Table of minimum optical phonon frequency, density of states near the Fermi level and elastic constant C44, crystals of four elements

Calculations with PBEsol in the unnamed plane-wave code were carried out for 7 crystals of four elements. The table gives the resulting minimum optical phonon frequency, density of states near the Fermi level and elastic constant C44. The mean atomic mass listed in the table is not a calculated result. It follows directly from the chemical formula.

\begin{tabular}{lrrrrr}
\hline
crystal & structure & min. optical phonon at Γ (cm⁻¹) & DOS within 0.2 eV of the Fermi level (states/eV per atom) & mean atomic mass (u) & C44 (GPa) \\
\hline
BaNaTa2O6 & P4/mmm & 59.68 & 0.17 & 61.8 & 83 \\
CuGeAsTe & R3m & 45.36 & 0.29 & 84.7 & 25 \\
Hf2TiNbN4 & I-4m2 & 141.16 & 0.41 & 69.2 & 122 \\
HfNbW2N4 & P3m1 & 62.78 & 0.45 & 86.9 & 89 \\
TiNbAl2Ru4 & R-3m & 145.03 & 0.55 & 74.9 & 110 \\
HfVSiC & P4/mmm & -238.31 & 0.65 & 67.4 & 51 \\
HfV3CN3 & P4mm & 96.22 & 0.76 & 48.2 & 123 \\
\hline
\end{tabular}

The elastic constant C44 ranges from 25 GPa for CuGeAsTe to 123 GPa for HfV3CN3. In most cases, a crystal with a higher minimum optical phonon frequency also has a higher elastic constant C44. Comparing TiNbAl2Ru4 with HfV3CN3 gives a counterexample. The minimum optical phonon frequency is higher for TiNbAl2Ru4 (145.03 cm⁻¹ against 96.22 cm⁻¹), while the elastic constant C44 is lower (110 GPa against 123 GPa). The 3 crystals that contain nitrogen have a mean elastic constant C44 of 111 GPa, the remaining ones a mean of 67 GPa.

Where a phonon frequency appears with a minus sign in the table, it represents an imaginary mode. The structure in question is therefore not stable in this arrangement.